### Notes on distance to the site's neighbours and substitution energy of point defects in crystals that contain silicon

Below are the distance to the site's neighbours and substitution energy for 16 point defects in crystals that contain silicon. All values are my own calculations, done with PBE in VASP 6.6.1.

| crystal | crystal structure | defect | mean distance to neighbours (Å) | substitution energy (eV) |
|---|---|---|---|---|
| Si3C | R3m | B-doped, cell of 28 atoms | 1.66 | -1.0 |
| MoSiC2 | P3m1 | B-doped, cell of 32 atoms | 1.76 | 1.9 |
| Si3C2 | R-3m | B-doped, cell of 40 atoms | 1.95 | 0.4 |
| Si4SnC5 | P3m1 | B-doped, cell of 30 atoms | 1.98 | 1.6 |
| MoSi2C3 | P3m1 | Al-doped, cell of 48 atoms | 2.00 | 0.9 |
| Si2GeSn3N8 | Pm | Ce-doped, cell of 28 atoms | 2.23 | -3.1 |
| SiGe | P-3m1 | Ga-doped, −1.2% biaxial strain in the (0001) plane, cell of 32 atoms | 2.39 | 0.2 |
| NiRuSi4 | P4/mmm | Ag-doped, cell of 24 atoms | 2.59 | 2.2 |
| Ti2PdPtSi2 | Pmn2_1 | Ga-doped, cell of 24 atoms | 2.64 | 0.9 |
| CoSi | P2_13 | Au-doped, cell of 32 atoms | 2.64 | 2.8 |
| NiPt4Si5 | P3m1 | Au-doped, cell of 30 atoms | 2.65 | 1.2 |
| BaSi2 | P4_132 | Sb-doped, cell of 24 atoms | 2.75 | 0.1 |
| PdPt3Si2 | C222 | Ag-doped, cell of 24 atoms | 2.75 | 1.6 |
| ZrTiSi4 | F222 | Sc-doped, cell of 36 atoms | 2.76 | 0.6 |
| WMoSi3Ge | P4mm | Pb-doped, cell of 24 atoms | 2.80 | 2.8 |
| SrAl2Si2 | P-3m1 | Y-doped, cell of 30 atoms | 3.05 | -0.3 |

- The distance to the site's neighbours and the substitution energy do not appear to be related in any clear way here.
- I split the table: the 3 crystals that contain molybdenum average 1.9 eV in substitution energy, the remaining ones 0.6 eV.
- Sb-doped BaSi2 and Pb-doped WMoSi3Ge have nearly the same distance to the site's neighbours (2.75 Å and 2.80 Å) but clearly different substitution energies: 0.1 eV and 2.8 eV.

All defects here are neutral. Energies refer to atoms exchanged with the pure elements.